The table lists the maximum atomic spin moment and formation energy of 17 crystals that contain gallium, calculated with PBE+U in VASP. No calculation is needed for the mean atomic mass, which the formula fixes. Some of these crystals exist only on paper, and calculations like these cannot tell which ones can be made.

| crystal | structure | mean atomic mass (u) | max. spin moment of an atom (μB) | formation energy (eV/atom) |
|---|---|---|---|---|
| Eu3Al3Ga2 | P6_3/mmc | 84.5 | 6.76 | -0.406 |
| Zn2CrGaO5 | P6_3/mmc | 36.9 | 3.04 | -2.053 |
| NaCrGa4O8 | Pmna | 34.4 | 2.94 | -2.232 |
| Ga4Ni2O9 | Pbam | 36.0 | 1.65 | -1.644 |
| GdGa4Cu | Cmcm | 83.3 | 6.92 | -0.383 |
| Ca2MnGaO5 | Cc | 31.6 | 3.89 | -2.724 |
| CaCr2Ga2O7 | C2/c | 33.0 | 2.94 | -2.325 |
| Eu14Ga3As9P3 | R3 | 107.0 | 6.72 | -1.035 |
| GdGa2Fe4 | Pnnm | 74.3 | 7.06 | -0.199 |
| Ca2CrGaO5 | Ima2 | 31.3 | 2.88 | -2.815 |
| Ga2In2Ni2O9 | Pbam | 42.0 | 1.51 | -1.498 |
| Ga2FeO4 | Imma | 37.0 | 3.73 | -2.053 |
| Eu2GaPt9 | Cmmm | 177.4 | 6.65 | -0.624 |
| Ba2GaFeF9 | P2_1 | 43.9 | 3.77 | -3.474 |
| Li2Mn3GaO6 | C2 | 28.7 | 4.58 | -2.124 |
| Gd2Ga9Rh3 | Cmcm | 89.3 | 6.92 | -0.690 |
| Gd3Ga9Pt2 | Immm | 106.4 | 6.93 | -0.671 |

On the whole, entries whose formation energy is higher also show a larger maximum atomic spin moment. Despite a formation energy of -1.498 eV/atom, higher than the -2.724 eV/atom of Ca2MnGaO5, Ga2In2Ni2O9 has a maximum atomic spin moment of 1.51 μB, which is smaller than the 3.89 μB of Ca2MnGaO5.